Calculated Fermi velocity, degree of spin polarisation near the Fermi level and maximum atomic spin moment for crystals that contain iron

I calculated the Fermi velocity, degree of spin polarisation near the Fermi level and maximum atomic spin moment of 17 crystals that contain iron with LDA, using VASP, and the values are collected in the table below. I should mention that the geometries were relaxed beforehand with PBEsol.

| crystal | mean Fermi velocity (×10⁵ m/s) | degree of spin polarisation (%) | max. spin moment of an atom (μB) |
|---|---|---|---|
| VFe (CsCl type) | 2.527 | 58.66 | 0.77 |
| FeSe (NiAs type) | 2.666 | 27.40 | 1.56 |
| Fe3Ni (C2/m) | 2.063 | 22.77 | 2.00 |
| MnFe (P4/nmm) | 1.928 | 41.97 | 2.05 |
| GaFe3 (Fm-3m) | 2.303 | 29.19 | 2.31 |
| FeNi2 (I4/mmm) | 3.160 | 39.23 | 2.37 |
| Fe3Pt (Cu3Au type) | 2.618 | 14.05 | 2.45 |
| Fe2CoNi (Pmm2) | 2.219 | 54.10 | 2.49 |
| Fe2NiPt (Pmm2) | 2.674 | 24.80 | 2.52 |
| Fe2NiPt (Pmmm) | 3.375 | 25.62 | 2.57 |
| Fe2NiPd (Pmm2) | 2.836 | 58.48 | 2.60 |
| FePt (P4/mmm) | 4.573 | 23.73 | 2.76 |
| FePd (NiAs type) | 3.671 | 61.14 | 2.76 |
| FeCoNiPt (P2/m) | 3.082 | 49.04 | 2.77 |
| FePd (R-3m) | 3.882 | 64.97 | 2.78 |
| FeRh (CsCl type) | 2.868 | 61.17 | 3.04 |
| MnFeTe2 (P-3m1) | 2.922 | 10.08 | 3.22 |

As far as I can see, Fermi velocity and maximum atomic spin moment tend to rise together here. Compare FePt with MnFeTe2. The Fermi velocity of FePt is 4.573 ×10⁵ m/s, that of MnFeTe2 2.922 ×10⁵ m/s, but the maximum atomic spin moment of FePt, 2.76 μB, is smaller than that of MnFeTe2, 3.22 μB. FePt comes out on top in Fermi velocity at 4.573 ×10⁵ m/s, while MnFe sits at the bottom with 1.928 ×10⁵ m/s.